The table lists 6 crystals that contain tellurium with their effective electron mass and elastic constant C11. Every value comes from my rev-vdW-DF2 calculations in Quantum ESPRESSO.

| crystal | structure | electron mass (mₑ) | C11 (GPa) |
|---|---|---|---|
| MoTeSe | P-6m2 | 0.70 | 150 |
| WMo3Te6Se2 | P-6m2 | 0.56 | 140 |
| MoTeSe | P6_3mc | 0.53 | 151 |
| WTe2 | P6_3/mmc | 0.43 | 132 |
| Ge2TeS | R3m | 0.34 | 100 |
| As2Te2Se | R-3m | 0.07 | 99 |

MoTeSe (P6_3mc) comes out on top in elastic constant C11 at 151 GPa, while As2Te2Se sits at the bottom with 99 GPa. As far as I can see, elastic constant C11 and effective electron mass tend to rise together here. I'd point out MoTeSe (P6_3mc) and MoTeSe (P-6m2) as a counterexample. MoTeSe (P6_3mc) has an elastic constant C11 of 151 GPa and MoTeSe (P-6m2) one of 150 GPa, while their effective electron masses are 0.53 mₑ and 0.70 mₑ, so the effective electron mass of MoTeSe (P6_3mc) is smaller.